### Density, mean nearest-neighbour distance and band gap of crystals that contain oxygen: calculated values

Each row of the table is one of 13 crystals that contain oxygen. The columns give density, mean nearest-neighbour distance and band gap, calculated with revTPSS and the program VASP.

```
crystal	structure	density (g/cm³)	mean nearest-neighbour distance (Å)	band gap (eV)
KTaO3	cubic perovskite	6.9	2.1722	2.156
KTiSn2O6	Amm2	3.5	2.0248	0.000
SrSnO3	cubic perovskite	6.1	2.2176	1.322
La2O3	P-3m1	6.6	2.4368	3.884
TiO2	P4_2/mnm	4.2	1.9631	1.927
Yb2SO	P4/mmm	9.1	2.6214	2.087
LaScO3	cubic perovskite	5.7	2.2004	2.788
LaO	rock salt	7.6	2.5638	0.000
Mg2SO	P4/mmm	2.9	2.3895	3.261
Na2SnPbO4	P-6m2	5.6	2.1794	0.000
ScBiO3	R-3c	7.6	2.1456	2.045
BaTaO3	cubic perovskite	8.8	2.2187	0.000
TiO2	rutile	4.2	1.9649	1.901
```

The mean band gap depends on the group. It is 0.441 eV for the 3 crystals that contain tin. It is 2.005 eV for those that do not. Plotting the mean nearest-neighbour distance against the band gap would give a scattered picture. In this table the two show no clear connection.